The table lists the lattice parameter b, lattice parameter a and band gap of 7 crystals of space group Cmm2 that contain sulfur, which we calculate with r2SCAN in the unnamed code. The column of mean atomic masses needs no calculation, since the formula fixes it.

\begin{tabular}{lrrrr}
\hline
crystal & b (Å) & mean atomic mass (u) & a (Å) & band gap (eV) \\
\hline
SrZrAg2S4 & 9.445 & 65 & 9.24 & 1.07 \\
ZnCd3Te2S2 & 8.715 & 90 & 8.59 & 0.97 \\
MgCd3Se2S2 & 8.431 & 73 & 8.41 & 1.74 \\
FeCu3Se2S2 & 7.802 & 59 & 7.55 & 0.00 \\
MnCu3Se2S2 & 7.919 & 58 & 7.62 & 0.00 \\
Cu2Ag2SO & 7.799 & 65 & 6.14 & 0.92 \\
NbAu3Se2S2 & 8.623 & 113 & 8.30 & 0.67 \\
\hline
\end{tabular}

We see lattice parameter b and lattice parameter a move together in most rows: a crystal with a larger lattice parameter b usually has a larger lattice parameter a. The tendency does not hold for NbAu3Se2S2 and MgCd3Se2S2. Although NbAu3Se2S2 has the larger lattice parameter b of the two, 8.623 Å against 8.431 Å, its lattice parameter a of 8.30 Å is smaller than the 8.41 Å of MgCd3Se2S2. The lattice parameter a is largest for SrZrAg2S4, at 9.24 Å, and smallest for Cu2Ag2SO, at 6.14 Å. Among the crystals that contain copper, 3 in all, the mean lattice parameter a is 7.10 Å. For the rest it is 8.63 Å.